### Results for crystals that contain cobalt: density and mean nearest-neighbour distance

I computed the density and mean nearest-neighbour distance of 10 crystals that contain cobalt at the r2SCAN+rVV10 level with VASP 6.6.1, and the table below summarizes the values.

| crystal | structure | density (g/cm³) | mean nearest-neighbour distance (Å) |
|---|---|---|---|
| KIn9CoNi | P-6m2 | 7.078 | 2.78 |
| Co2NiPtGe4 | Pm | 9.966 | 2.36 |
| CoH2O2 | P-3m1 | 4.057 | 1.19 |
| Co2Ni2WSi7 | R3m | 6.538 | 2.30 |
| Co2NiS4 | C2/m | 5.217 | 2.24 |
| CoNi3Si8 | R-3m | 5.007 | 2.29 |
| CoNi4Si10 | R-3m | 4.991 | 2.30 |
| CoSiGe | half-Heusler | 6.614 | 2.35 |
| Co3NiSi8 | Pm-3m | 5.089 | 2.30 |
| CoNi7Si4 | P-3m1 | 7.646 | 2.30 |

Crystals with a higher density tend to have a larger mean nearest-neighbour distance as well, although the trend is not without exceptions. For Co2NiS4 and CoNi4Si10, the trend is reversed: Co2NiS4 has the higher density of the two (5.217 g/cm³ and 4.991 g/cm³), but the mean nearest-neighbour distance of Co2NiS4 (2.24 Å) is smaller than that of CoNi4Si10 (2.30 Å).